### Formation energy, volume per atom and density for a set of crystals that contain gallium

For 19 crystals that contain gallium, we calculated the formation energy, volume per atom and density with PET-MAD-S 1.6, using UPET 0.3.1. The results are collected in the table. You do not need a calculation for the mean atomic mass: it is determined by the formula alone.

```
crystal	structure	formation energy (eV/atom)	volume per atom (Å³)	density (g/cm³)	mean atomic mass (u)
RbGaCuN2	P-4m2	0.137	17.5	4.69	49.35
Al2GaInN4	P4/mmm	-0.613	9.8	6.25	36.82
Ga4BiSb3	P-43m	-0.180	29.7	5.96	106.64
AlGa2Sb2P	P3m1	-0.259	26.2	4.67	73.49
GaInSbAs	Cm	-0.266	28.7	5.51	95.31
TiNbGa6	C2/m	-0.374	15.5	7.48	69.89
Al2GaIn3As3P3	Cm	-0.474	24.3	4.48	65.49
SrGa2	P6/mmm	-0.616	25.4	4.95	75.69
Mg4Ga2Ag2Se7S	Pm	-1.019	25.2	4.27	64.83
Ga4As3P	Amm2	-0.455	22.2	5.01	66.83
SrGaCu2	R-3m	-0.291	20.7	5.71	71.11
Al4Ga4Sb7As	R3m	-0.275	28.4	4.81	82.13
Ga2S3	Imm2	-0.844	21.9	3.58	47.13
AlGaTeS2	P4_3	-0.900	25.8	3.71	57.69
Ga3In5	Pmmm	0.086	23.2	7.00	97.91
CaGaN	P4/nmm	-0.864	15.9	4.31	41.27
Ti3Ga4Mo3	Amm2	-0.355	15.5	7.62	71.03
Al3Ga4As4N3	R3m	-0.352	17.4	4.79	50.11
GaInSb2	F-43m	-0.214	32.0	5.55	107.02
```

The volume per atom ranges from 9.8 Å³ for Al2GaInN4 to 32.0 Å³ for GaInSb2. If you compare the volume per atom and the mean atomic mass column, you will see that a larger volume per atom mostly goes with a higher mean atomic mass.

AlGaTeS2 and SrGaCu2 go against this tendency. The volume per atom is 25.8 Å³ for AlGaTeS2 and 20.7 Å³ for SrGaCu2, so it is larger for AlGaTeS2, but the mean atomic mass of AlGaTeS2 is lower: 57.69 u compared with 71.11 u. On average, the volume per atom is 15.2 Å³ for the 4 crystals that contain nitrogen. For the remaining crystals it is 24.3 Å³. Calculations of this kind do not tell us whether all of these crystals can be made. Some of them exist only on paper.